Single layers, with calculated density of states near the Fermi level and work function

GPAW 26.7.0 was used to calculate the density of states near the Fermi level and work function of 13 single layers with LDA, and the results were entered in the table. The crystal structures had been relaxed beforehand with r2SCAN.

```
crystal,DOS within 0.2 eV of the Fermi level (states/eV per atom),work function (eV)
NbMoTe4,0.751,5.3
HfWTe4,0.666,4.8
NbSnTe4,0.656,5.3
TiBrO,0.578,5.1
ReWS4,0.576,4.5
TaSnSe2S2,0.494,5.5
GeSn2Te4Se2,0.444,5.5
MnBrO,0.388,5.8
SiSn2Te4Se2,0.386,5.5
ZrHfSn2Te8,0.371,5.3
ReWTe4,0.347,4.7
MoTe2,0.212,4.8
WMoTe4,0.166,4.8
```

The density of states near the Fermi level ranged from 0.166 states/eV per atom for WMoTe4 to 0.751 states/eV per atom for NbMoTe4. Between the work function and the density of states near the Fermi level, the table revealed no consistent tendency.